Computed maximum gap near the Fermi level and maximum atomic spin moment of gallium-doped crystals

We calculate the maximum gap near the Fermi level and maximum atomic spin moment of 9 gallium-doped crystals with PBEsol, using VASP 6.6.1, and collect the results below.

| crystal | crystal structure | defect | max. gap near the Fermi level (eV) | max. spin moment of an atom (μB) |
|---|---|---|---|---|
| MnSi2O5 | C2/c | Ga-doped, cell of 32 atoms | 1.2 | 4.4 |
| Ta2NiO6 | P4_2/mnm | Ga-doped, cell of 36 atoms | 0.7 | 1.4 |
| PbF2 | Immm | Ga-doped, +1.6% biaxial strain in the (110) plane, cell of 24 atoms | 2.3 | 0.4 |
| LiC | Immm | Ga-doped, cell of 32 atoms | 1.0 | 0.3 |
| Zn2SeS | R3m | Ga-doped, cell of 28 atoms | 1.0 | 0.2 |
| Y2C3N6 | C2/m | Ga-doped, cell of 33 atoms | 2.5 | 0.2 |
| CaSiSnO5 | C2/c | Ga-doped, cell of 32 atoms | 3.2 | 0.2 |
| Mg2SiGeN4 | Pc | Ga-doped, cell of 32 atoms | 3.2 | 0.1 |
| Mg2TiGeO6 | R3 | Ga-doped, cell of 40 atoms | 3.3 | 0.1 |

The maximum gap near the Fermi level ranges from 0.7 eV for Ga-doped Ta2NiO6 up to 3.3 eV for Ga-doped Mg2TiGeO6. A larger maximum atomic spin moment usually goes with a smaller maximum gap near the Fermi level in this set. One exception is Ga-doped PbF2 compared with Ga-doped Zn2SeS. Its maximum atomic spin moment is larger (0.4 μB against 0.2 μB), while its maximum gap near the Fermi level is larger (2.3 eV against 1.0 eV).